We begin with a table of 11 crystals that contain selenium and their transverse speed of sound and minimum optical phonon frequency. The values come from calculations with PET-OMAD-S, carried out in UPET. We should keep in mind that the mean atomic mass is taken from the formula. It is not a calculated result.

```
crystal            mean atomic mass (u)  transverse speed of sound (km/s)  min. optical phonon at Γ (cm⁻¹)
IrSbSe (P2_13)                      131                             2.636                            94.51
HgSnSe2 (P4/mmm)                    119                             1.563                            30.48
Cd6Te5Se (P2/m)                     116                             1.764                            23.88
Ga2HgSe4 (I-4)                       94                             1.776                            48.28
Zn3PbTeSe2S (Pm)                     90                             1.759                            33.58
RuSe2 (Pa-3)                         86                             3.482                           131.41
HfZnCu2Se4 (I-4)                     86                             1.585                            55.33
Cu3AsSe4 (P-43m)                     73                             1.788                            55.53
ZnCuAgSiSe4 (I-4)                    73                             2.050                            48.97
Zn2CdSe2S (I-4m2)                    72                             2.154                            48.48
Zn6Te2SeS3 (P31m)                    69                             2.340                            51.14
```

The transverse speed of sound ranges from 1.563 km/s for HgSnSe2 to 3.482 km/s for RuSe2. Crystals with a higher minimum optical phonon frequency tend to have a higher transverse speed of sound as well. An exception is HfZnCu2Se4. Its minimum optical phonon frequency (55.33 cm⁻¹) is higher than that of Ga2HgSe4 (48.28 cm⁻¹), while its transverse speed of sound (1.585 km/s) is lower than that of Ga2HgSe4 (1.776 km/s).